Computed formation energy and mean nearest-neighbour distance across crystals that contain magnesium

For this table we calculated the formation energy and mean nearest-neighbour distance of 18 crystals that contain magnesium, using PBE as implemented in Quantum ESPRESSO. The mean atomic mass column needs no calculation of its own, since the formula fixes it.

| crystal | structure | formation energy (eV/atom) | mean nearest-neighbour distance (Å) | mean atomic mass (u) |
|---|---|---|---|---|
| MgO2 | fluorite | -1.044 | 2.1499 | 18.8 |
| MgO2 | R-3m | -1.612 | 1.6990 | 18.8 |
| Mg3SiO5 | R3m | -2.618 | 1.8326 | 20.1 |
| Mg6MnO8 | Fm-3m | -2.536 | 2.0285 | 21.9 |
| Mg2ZnCdO4 | P4mm | -1.834 | 2.1073 | 36.3 |
| BaMgSe2O7 | Ama2 | -1.483 | 1.8682 | 39.2 |
| MgHfB4 | Immm | -0.514 | 2.0272 | 41.0 |
| MgSnP2 | R3m | -0.264 | 2.5080 | 51.2 |
| MgCd3O4 | Pm-3m | -1.329 | 2.3454 | 53.2 |
| Mg6ZnSe7 | R-3m | -1.111 | 2.7390 | 54.6 |
| MgCd4O5 | R3m | -1.275 | 2.1541 | 55.4 |
| Cs2Mg3SeN2 | P6/mmm | -0.314 | 2.5528 | 55.7 |
| MgCdSeS | Pmm2 | -0.977 | 2.5354 | 61.9 |
| YMgAg | P6_3/mmc | -0.226 | 3.0041 | 73.7 |
| MgPbSeS | P4/mmm | -0.774 | 2.8678 | 85.6 |
| MgZnNiAu | P4/mmm | -0.292 | 2.6451 | 86.3 |
| MgZn3CdTe5 | R3m | -0.538 | 2.7085 | 97.1 |
| MgCdTe2 | P3m1 | -0.661 | 2.8356 | 98.0 |

Crystals with a larger mean nearest-neighbour distance tend to have a higher mean atomic mass as well, though not in every case. One exception is MgO2 (fluorite). Its mean nearest-neighbour distance is larger than that of BaMgSe2O7 (2.1499 Å against 1.8682 Å), yet its mean atomic mass is lower (18.8 u against 39.2 u). A further case is Mg6ZnSe7 compared with MgCdSeS. Here Mg6ZnSe7 has the larger mean nearest-neighbour distance, 2.7390 Å against 2.5354 Å, and still its mean atomic mass (54.6 u) is lower than that of MgCdSeS (61.9 u). The calculations do not tell us which of these crystals can be made, and a few of them have only been studied on paper.